For 7 crystals of two elements, the table reports the band gap and refractive index as calculated with LDA in Quantum ESPRESSO 7.5. The calculations use crystal structures relaxed beforehand with another method, PBE+D3(BJ). Calculations with LDA tend to underestimate band gaps compared with measurement.

```
crystal	band gap (eV)	long-wavelength refractive index
MoSe2 (P6_3/mmc)	0.678	3.8
MoS2 (P6_3/mmc)	0.693	3.6
WS2 (P6_3/mmc)	0.807	3.4
WSe2 (P6_3/mmc)	0.810	3.6
AuBr (P4_2/ncm)	1.353	2.6
CdI2 (R-3m)	1.770	2.4
CdBr2 (R-3m)	2.400	2.1
```

- The table shows a tendency for the refractive index to be lower when the band gap is larger.
- WSe2 runs against this trend. Its band gap is larger than that of WS2 (0.810 eV against 0.807 eV), yet its refractive index is higher (3.6 against 3.4).
- The band gap ranges from 0.678 eV for MoSe2 to 2.400 eV for CdBr2.